So far, 12 crystals that contain lithium have been calculated with PET-MAD-S 1.6 in UPET, and their volume per atom, density and formation energy are listed in the table.

```
crystal             volume per atom (Å³)  density (g/cm³)  formation energy (eV/atom)
Li4AgAuSb2 (P-4m2)                  17.9              6.7                       −0.54
KLiPbN2 (P-4m2)                     18.7              5.0                        0.18
LiCdAuSn (F-43m)                    19.0              9.5                       −0.27
Li2AuBi (F-43m)                     19.1              9.1                       −0.47
LiHg (R-3m)                         19.6              8.8                       −0.26
LiTa2AgS6 (Cmmm)                    20.3              5.5                       −0.81
Na6LiCuS4 (C2/m)                    22.4              2.1                       −1.17
RbLiS (P4/nmm)                      23.5              2.9                       −1.41
Li2MgGeSe4 (I-42m)                  24.1              3.7                       −1.06
Rb2LiRhCl6 (P-3m1)                  25.3              3.2                       −1.74
Li3La (Fm-3m)                       25.4              2.6                        0.12
Cs2LiInI6 (P4/mmm)                  42.7              4.5                       −1.36
```

The largest volume per atom in the table belongs to Cs2LiInI6, at 42.7 Å³, and the smallest to Li4AgAuSb2, at 17.9 Å³. In general, the volume per atom is smaller where the density is higher, with some exceptions. Against this trend, Cs2LiInI6 has a higher density than Na6LiCuS4 (4.5 g/cm³ and 2.1 g/cm³), but its volume per atom of 42.7 Å³ is larger than the 22.4 Å³ of Na6LiCuS4. Since density is mean atomic mass divided by volume per atom, the heavier atoms of Cs2LiInI6 (114.90 u against 28.06 u for Na6LiCuS4) make it the denser of the two, despite its larger volume per atom. In the comparison of LiHg with KLiPbN2, we found a further exception. Here LiHg has the higher density (8.8 g/cm³ versus 5.0 g/cm³ for KLiPbN2), and still its volume per atom is larger (19.6 Å³ versus 18.7 Å³). Although LiHg has the larger volume per atom, it is the denser of the two, because its atoms are heavier on average: 103.77 u against 56.25 u for KLiPbN2. Density is mean atomic mass over volume per atom, so this accounts for the difference. Some of these crystals exist only on paper, and calculations like these do not tell whether all of them can be made.